Crystals of space group Amm2 that contain tungsten: volumes per atom

Here are 9 crystals of space group Amm2 that contain tungsten with their volumes per atom. These values come from MACE-MPA-0 calculations run in MACE 0.3.16. Unlike the other columns, the mean atomic mass is simply worked out from the formula.

| crystal | volume per atom (Å³) | mean atomic mass (u) |
|---|---|---|
| NbW | 17.04 | 138.4 |
| CrWB2 | 9.32 | 64.4 |
| TaNbW2Mo2 | 16.61 | 138.9 |
| ZrW2MoN2 | 13.35 | 97.1 |
| HfWB2 | 11.45 | 96.0 |
| NbW2CN2 | 10.29 | 83.4 |
| TaW | 17.07 | 182.4 |
| Mn3W3B4 | 10.02 | 76.0 |
| GaIn2W2C | 17.92 | 113.2 |

There is a general tendency for the volume per atom to be larger when the mean atomic mass is higher, but it is a tendency, not a strict rule. TaNbW2Mo2 and GaIn2W2C go against the trend. The mean atomic mass is higher for TaNbW2Mo2 (138.9 u versus 113.2 u), but the volume per atom of TaNbW2Mo2 (16.61 Å³) is smaller than that of GaIn2W2C (17.92 Å³). The 3 crystals that contain boron have a mean volume per atom of 10.26 Å³, and the rest have a mean of 15.38 Å³.